The table below lists the band gap, formation energy and volume per atom of 9 crystals that contain yttrium, as calculated with SCAN in VASP. No calculation is needed for the mean atomic mass, since it follows from the formula alone.

| crystal | band gap (eV) | formation energy (eV/atom) | volume per atom (Å³) | mean atomic mass (u) |
|---|---|---|---|---|
| YTe (WC type) | 0.00 | -1.438 | 29.48 | 108.25 |
| YSe (rock salt) | 0.00 | -1.984 | 23.77 | 83.94 |
| LiY3TeSeS3 (P-6) | 1.92 | -1.651 | 36.35 | 64.05 |
| LiY3Se2S3 (P-62m) | 2.49 | -1.745 | 34.42 | 58.64 |
| LaYF6 (P2/m) | 7.72 | -4.434 | 16.01 | 42.73 |
| LuYAl2O6 (R32) | 5.98 | -3.719 | 9.86 | 41.38 |
| YScN2 (P4/mmm) | 0.43 | -2.045 | 13.13 | 40.47 |
| Y2Sc5AlN8 (C222) | 0.57 | -1.945 | 11.93 | 33.85 |
| NaYF4 (R-3m) | 7.56 | -3.979 | 13.51 | 31.31 |

Across the table, crystals with a larger band gap mostly have a lower formation energy, although the link is not strict. The comparison between LiY3TeSeS3 and YSe departs from this pattern, since LiY3TeSeS3 has the larger band gap, 1.92 eV against 0.00 eV, while its formation energy is higher, -1.651 eV/atom against -1.984 eV/atom.